For this report, the elastic constant C44 and elastic constant C33 of 14 crystals of space group R-3m were calculated with SevenNet-0 using SevenNet 0.13.0, and the results are collected in the following table.

| crystal | C44 (GPa) | C33 (GPa) |
|---|---|---|
| Ni3Ir | 59.1 | 433 |
| Hf4NbC5 | 181.6 | 415 |
| Ta8C5 | 95.3 | 402 |
| Y3AlN4 | 91.1 | 299 |
| Al4Ni2IrRu | 35.1 | 291 |
| AlPd | 45.2 | 289 |
| Ti3Mo2 | 29.4 | 233 |
| TlAgO2 | 4.7 | 200 |
| Zr3HfS8 | 43.5 | 150 |
| HfZn3Ga3 | 23.4 | 102 |
| In2PTe | 24.0 | 72 |
| Ba2IN | 16.3 | 62 |
| NaPd4Sb2 | 10.4 | 59 |
| CsNaF2 | 13.8 | 47 |

The elastic constant C33 and the elastic constant C44 appear to be linked, since a higher elastic constant C33 generally comes with a higher elastic constant C44 in this set. TlAgO2 does not follow this trend, however: its elastic constant C33 is higher than that of In2PTe (200 GPa against 72 GPa), yet its elastic constant C44, 4.7 GPa, is lower than the 24.0 GPa of In2PTe. The 3 crystals that contain hafnium have a mean elastic constant C44 of 82.8 GPa, compared with 38.6 GPa for the rest.